Using VASP at the r2SCAN level, we obtain the defect formation energy and density of states near the Fermi level for 10 point defects in crystals that contain copper. The table below summarizes them.

| crystal | crystal structure | defect | defect formation energy (eV) | DOS within 0.4 eV of the Fermi level (states/eV per atom) |
|---|---|---|---|---|
| Cu3Pt | Cu3Au type | Pt vacancy, cell of 31 atoms | 1.40 | 0.41 |
| ScInCu | P6_3/mmc | In vacancy, cell of 35 atoms | 2.21 | 0.60 |
| La2CuIr4Si3 | P-4m2 | Ir vacancy (site 2 of 3), cell of 29 atoms | 2.65 | 0.49 |
| In5CuSe8 | F-43m | Cu-on-In antisite (4-fold site), cell of 28 atoms | 2.04 | 0.50 |
| GaCu6Sn | P-6m2 | H interstitial, cell of 25 atoms | 0.58 | 0.27 |
| Cu3SbTe4 | I-42m | Cu-on-Sb antisite, cell of 40 atoms | 0.23 | 0.44 |
| KCu4Se3 | P4/mmm | K vacancy, cell of 31 atoms | 2.51 | 0.54 |
| CuAu3 | Cu3Au type | Au vacancy, cell of 31 atoms | 0.64 | 0.26 |
| Cu3Ge | P6_3/mmc | Cu-on-Ge antisite, cell of 24 atoms | -0.02 | 0.28 |
| LaCu2Ge2 | I4/mmm | H interstitial, cell of 26 atoms | 0.51 | 0.23 |

The defect formation energy spans a range from -0.02 eV for the Cu-on-Ge antisite in Cu3Ge to 2.65 eV for the Ir vacancy in La2CuIr4Si3. The density of states near the Fermi level and the defect formation energy largely move together: where the density of states near the Fermi level is higher, the defect formation energy is usually higher too. The Cu-on-Sb antisite in Cu3SbTe4 and the Au vacancy in CuAu3 depart from the trend. With a density of states near the Fermi level of 0.44 states/eV per atom, the Cu-on-Sb antisite in Cu3SbTe4 exceeds the Au vacancy in CuAu3 (0.26 states/eV per atom), yet the defect formation energy of the Cu-on-Sb antisite in Cu3SbTe4, 0.23 eV, is lower than that of the Au vacancy in CuAu3, 0.64 eV. Each defect is neutral, and its energy counts atoms as exchanged with the pure elements.